This table gives the effective electron mass, band gap and effective hole mass of 11 crystals that contain strontium. The figures were calculated, using GLLB-SC within GPAW. We take the structures as relaxed with PBEsol, a separate method from the one behind the tabulated values. We include the mean atomic mass for comparison, but it is derived from the formula rather than from the calculations.

```
crystal             mean atomic mass (u)  electron mass (mₑ)  band gap (eV)  hole mass (mₑ)
SrH2 (Pnma)                        29.88                 0.6           6.07           2.728
Sr3ReH7 (P6_3/mmc)                 41.47                 1.0           2.48           2.626
Sr2TiPbO6 (P4mm)                   52.63                 0.4           2.24           1.905
SrAlGeH (P3m1)                     47.06                 0.3           1.55           1.473
BaSrSi2N4 (Cmc2_1)                 42.14                 0.4           5.44           1.078
Sr2PCl (R-3m)                      60.42                 0.5           3.23           0.996
SrAlSiH (P3m1)                     35.92                 0.3           1.45           0.951
SrGa2As2 (P2_1/c)                  75.38                 0.4           1.85           0.634
SrMgSe2 (R-3m)                     67.47                 0.4           4.27           0.450
Sr6BiSbN2 (Fm-3m)                  88.45                 0.3           1.54           0.295
SrZnCdAs2 (P3m1)                   83.05                 0.1           0.53           0.137
```

The effective electron mass and the band gap tend to rise together: a larger effective electron mass mostly goes with a larger band gap. One case running against this is Sr3ReH7, whose effective electron mass (1.0 mₑ) exceeds that of BaSrSi2N4 (0.4 mₑ) while its band gap (2.48 eV) is smaller than that of BaSrSi2N4 (5.44 eV).

These results do not tell us which of the crystals can be made. Some of them exist only on paper.